### Calculated mean nearest-neighbour distance and density of crystals of space group Fd-3m that contain oxygen

The table lists the mean nearest-neighbour distance and density of 12 crystals of space group Fd-3m that contain oxygen, calculated with PET-OMAD-S in UPET. The mean atomic mass was derived from the formula rather than computed.

```
crystal,mean nearest-neighbour distance (Å),mean atomic mass (u),density (g/cm³)
KSbO3,2.135,42,4.8
Y2Ti2O7,2.012,35,5.1
Cd2Sb2O7,2.052,53,7.0
Cd2Os2O7,1.998,65,9.1
La2Hf2O7,2.138,68,8.0
La2Ti2O7,2.045,44,5.7
CsAlO2,2.160,48,4.8
La2Zr2O7,2.158,52,6.0
KOs2O6,2.038,57,6.7
KAlO2,2.133,25,2.5
Y2Zr2O7,2.123,43,5.5
GeO2,1.720,35,2.8
```

The lowest density in the table belonged to KAlO2 (2.5 g/cm³), the highest to Cd2Os2O7 (9.1 g/cm³). As a tendency, crystals with a higher density also showed a higher mean atomic mass. One exception was Y2Zr2O7: its density was higher than that of CsAlO2 (5.5 g/cm³ against 4.8 g/cm³), yet its mean atomic mass was lower (43 u against 48 u). The atoms of CsAlO2 were heavier, yet it was less dense than Y2Zr2O7. The reason was the volume per atom, 16.726 Å³ for CsAlO2 and 12.879 Å³ for Y2Zr2O7. The series La2Ti2O7 5.7 g/cm³, La2Zr2O7 6.0 g/cm³, La2Hf2O7 8.0 g/cm³ differed in one element only, taken down a group, and the density rose throughout.